Calculations with PBE in VASP provided the densities of 16 crystals of space group C2/c, which are summarized in the table below. The mean atomic mass requires no calculation of the crystal. It is obtained from the formula alone.

| crystal | mean atomic mass (u) | density (g/cm³) |
|---|---|---|
| BeH2 | 3.68 | 1.0 |
| Li | 6.94 | 0.6 |
| VAl4N5 | 22.89 | 4.4 |
| BaH4Br2O2 | 37.02 | 3.7 |
| CuO | 39.77 | 5.9 |
| MoS2 | 53.36 | 4.1 |
| CdS2 | 58.84 | 4.1 |
| SbP2 | 61.24 | 4.2 |
| TeO | 71.80 | 6.7 |
| Sr | 87.62 | 2.7 |
| Y | 88.91 | 4.6 |
| Mo | 95.95 | 9.9 |
| Pd | 106.42 | 11.0 |
| I | 126.90 | 4.1 |
| W | 183.84 | 17.6 |
| Re | 186.21 | 19.4 |

- When the crystals are compared pairwise, the one with the higher density mostly has the higher mean atomic mass too.
- Against this trend, VAl4N5 has a higher density than Sr (4.4 g/cm³ versus 2.7 g/cm³), and still the mean atomic mass of VAl4N5 is lower: 22.89 u against 87.62 u.
- Sr is less dense than VAl4N5 even though its atoms are heavier. The reason is that they take up more room, with a volume per atom of 54.70 Å³ against 8.58 Å³, and density is the mean atomic mass divided by the volume per atom.
- At the upper end of the density column stands Re with 19.4 g/cm³. At the lower end stands Li with 0.6 g/cm³.